None of the numbers below were measured. The volume per atom and density of these 16 crystals of two elements were calculated with TM in VASP. One property here is not a result of the calculations at all: the mean atomic mass follows from the formula alone.

```
crystal    structure  volume per atom (Å³)  density (g/cm³)  mean atomic mass (u)
MoB3            R-3m                 9.073            5.874                 32.09
Ag3Sn           Pmmn                18.163           10.109                110.58
Nb3Ge          Pm-3n                16.813            8.675                 87.84
InN        rock salt                12.638            8.463                 64.41
PtW3           Pm-3n                15.641           19.815                186.65
VN           WC type                 8.553            6.305                 32.47
ZrN        rock salt                12.013            7.273                 52.62
HfIr3     Cu3Au type                15.108           20.750                188.79
NbN        rock salt                10.671            8.319                 53.46
TaCo2    cubic Laves                12.328           13.417                 99.61
W2Si           P-31m                17.463           12.544                131.92
SnO2        fluorite                11.076            7.531                 50.24
Na2Se          Pn-3m                40.149            1.723                 41.65
PbTe     zinc blende                47.245            5.884                167.40
MgO         P4_2/mnm                12.354            2.709                 20.15
GaBi     zinc blende                31.469            7.353                139.35
```

Of all the crystals here, HfIr3 has the highest density (20.750 g/cm³) and Na2Se the lowest (1.723 g/cm³). Look down the table and a trend appears: crystals whose density is higher usually have a mean atomic mass that is higher. InN and PbTe go against this trend. InN has the higher density (8.463 g/cm³ against 5.884 g/cm³), yet its mean atomic mass is lower, at 64.41 u against 167.40 u. PbTe is the less dense of the two even though its atoms are heavier. The reason is that they take up more room: 47.245 Å³ per atom against 12.638 Å³ for InN. Density is mean atomic mass divided by volume per atom, so the extra volume more than cancels the extra mass. A similar density does not guarantee a similar mean atomic mass. MoB3 and PbTe are close in density (5.874 g/cm³ and 5.884 g/cm³) yet differ clearly in mean atomic mass (32.09 u and 167.40 u).